Log entry: maximum atomic spin moment and surface energy of films with (110) faces

The table holds 12 films with (110) faces with their maximum atomic spin moment and surface energy, all calculated with PBE using GPAW 26.7.0.

| crystal | crystal structure | film | max. spin moment of an atom (μB) | surface energy (J/m²) |
|---|---|---|---|---|
| VAu4(110) | I4/m | 4.6 Å | 2.0 | 0.929 |
| MnPtSb(110) | half-Heusler | 8.8 Å | 3.9 | 0.999 |
| Ni2AuIr(110) | Pmmm | 6.5 Å | 0.8 | 1.535 |
| NiCu(110) | CsCl type | 8.0 Å | 0.4 | 1.646 |
| ZrTiCu2(110) | P4/mmm | 4.4 Å | 0.5 | 1.671 |
| HfCo(110) | CsCl type | 13.4 Å | 0.9 | 1.709 |
| NiMoSi(110) | half-Heusler | 9.9 Å | 0.9 | 1.748 |
| TiCo(110) | CsCl type | 4.2 Å | 0.0 | 1.792 |
| FeCoNi2(110) | Pmm2 | 4.1 Å | 2.9 | 1.958 |
| Ni(110) | fcc | 9.9 Å | 0.8 | 2.282 |
| Fe2CoNi(110) | P4/mmm | 7.2 Å | 2.9 | 2.365 |
| Co3NiB2(110) | Fmm2 | 5.4 Å | 1.7 | 2.455 |

The surface energy runs from 0.929 J/m² for VAu4(110) up to 2.455 J/m² for Co3NiB2(110). I find no clear relation between the surface energy and the maximum atomic spin moment in this table. Mean surface energy: 1.998 J/m² over the 7 crystals that contain nickel, 1.420 J/m² over all others.